**Crystals of space group I4/mmm: elastic constant C44, longitudinal speed of sound and elastic constant C13**

The table lists 11 crystals of space group I4/mmm with their elastic constant C44, longitudinal speed of sound and elastic constant C13, calculated with SevenNet-l3i5 in SevenNet 0.13.0. Mean atomic masses are taken from the formulas, not from the calculations.

| crystal | C44 (GPa) | longitudinal speed of sound (km/s) | mean atomic mass (u) | C13 (GPa) |
|---|---|---|---|---|
| HfTi2C3 | 151.4 | 7.8 | 52 | 107.94 |
| Zr2TiN2O | 55.2 | 7.4 | 46 | 177.78 |
| Al2Co2Cu | 79.4 | 6.1 | 47 | 144.91 |
| Ce2CuO4 | 18.5 | 5.0 | 58 | 54.24 |
| Ta3NbIr4 | 84.4 | 4.4 | 176 | 245.13 |
| Co4NiGe10 | 24.7 | 4.4 | 68 | 105.07 |
| LaPt2Si2 | 49.9 | 4.1 | 117 | 120.11 |
| NbPt8 | 65.1 | 4.0 | 184 | 212.09 |
| In2TeO2 | 7.4 | 3.6 | 78 | 50.95 |
| BaTiSb2 | 16.9 | 3.3 | 107 | 29.29 |
| Cs2CdCl4 | 1.1 | 2.5 | 74 | 9.66 |

As a rule, the elastic constant C44 rises with the elastic constant C13 in this table. Zr2TiN2O and HfTi2C3 run against this. Zr2TiN2O has the higher elastic constant C13 (177.78 GPa against 107.94 GPa), but its elastic constant C44, 55.2 GPa, is lower than the 151.4 GPa of HfTi2C3. Elastic constant C13: maximum for Ta3NbIr4 (245.13 GPa), minimum for Cs2CdCl4 (9.66 GPa).